### Computed formation energy and Young's modulus of crystals that contain sodium

Here we list formation energy and Young's modulus for 13 crystals that contain sodium. The calculations used PBE and were run in VASP.

\begin{tabular}{lrrr}
\hline
crystal & structure & formation energy (eV/atom) & Young's modulus (GPa) \\
\hline
KNaTa2O6 & P4/mmm & -2.6633 & 286 \\
NaCaLaCl6 & P312 & -2.2732 & 28 \\
Na4BrF3 & Pm-3m & -2.2632 & 48 \\
NaSbO2 & C2/c & -1.5178 & 44 \\
Na2HCl & R-3m & -0.9715 & 31 \\
KNa2PS4 & I-42m & -0.9304 & 25 \\
KNa3Te2 & P-4m2 & -0.9294 & 19 \\
Cs2Na2PBr & P4mm & -0.7675 & 16 \\
Na3TlTe3 & Pm-3m & -0.5132 & 15 \\
Na3As & P6\_3/mmc & -0.4198 & 34 \\
NaBSe2 & Amm2 & -0.4085 & 21 \\
NaHgSb & P6\_3/mmc & -0.2219 & 22 \\
NaGaCd2 & F-43m & -0.0379 & 19 \\
\hline
\end{tabular}

Crystals with a higher Young's modulus mostly have a lower formation energy. There are exceptions. One exception is NaHgSb. It has a higher Young's modulus than Cs2Na2PBr (22 GPa against 16 GPa), but its formation energy is higher (-0.2219 eV/atom against -0.7675 eV/atom). NaGaCd2 has the highest formation energy in the table, -0.0379 eV/atom. KNaTa2O6 has the lowest formation energy, -2.6633 eV/atom.

Some of these crystals exist only on paper. The calculations do not show which ones can be made.